## Point defects in crystals that contain sulfur: change in volume per atom, distance to the site's neighbours and maximum gap near the Fermi level

All values in the table were calculated with PBE using the unnamed plane-wave code. They cover the change in volume per atom, distance to the site's neighbours and maximum gap near the Fermi level of 12 point defects in crystals that contain sulfur.

| crystal | crystal structure | defect | change in volume (%) | mean distance to neighbours (Å) | max. gap near the Fermi level (eV) |
|---|---|---|---|---|---|
| NaLuS2 | R-3m | K-doped, cell of 28 atoms | 2.434 | 3.012 | 2.322 |
| Ag2S | Cmcm | I-doped, cell of 24 atoms | 4.952 | 2.999 | 0.471 |
| NaBiS2 | R-3m | Se-doped, cell of 28 atoms | 0.897 | 2.972 | 1.435 |
| KYS2 | R-3m | Cl-doped, cell of 52 atoms | -0.202 | 2.952 | 2.409 |
| Pb3TeSeS | P3m1 | Ga-doped, cell of 24 atoms | -1.384 | 2.933 | 0.202 |
| Al2HgS4 | P-42m | 25% Cl | 18.860 | 2.752 | 1.012 |
| Ca2CdHgS4 | P3m1 | P-doped, cell of 32 atoms | 0.324 | 2.679 | 0.234 |
| Al2S3 | P6_1 | Cl-doped, cell of 30 atoms | 1.347 | 2.656 | 3.111 |
| ZnS | R3m | Cl-doped, cell of 30 atoms | 2.843 | 2.598 | 1.766 |
| K2MnS2 | Ibam | 25% As | 2.751 | 2.471 | 0.349 |
| Cd4SeS3 | Pmm2 | Mn-doped, cell of 32 atoms | -1.189 | 2.434 | 0.651 |
| Al2CS | R3m | N-doped, cell of 64 atoms | -0.810 | 2.003 | 0.963 |

Change in volume per atom and maximum gap near the Fermi level show no consistent trend with respect to each other here. The maximum gap near the Fermi level ranges from 0.202 eV for Ga-doped Pb3TeSeS to 3.111 eV for Cl-doped Al2S3.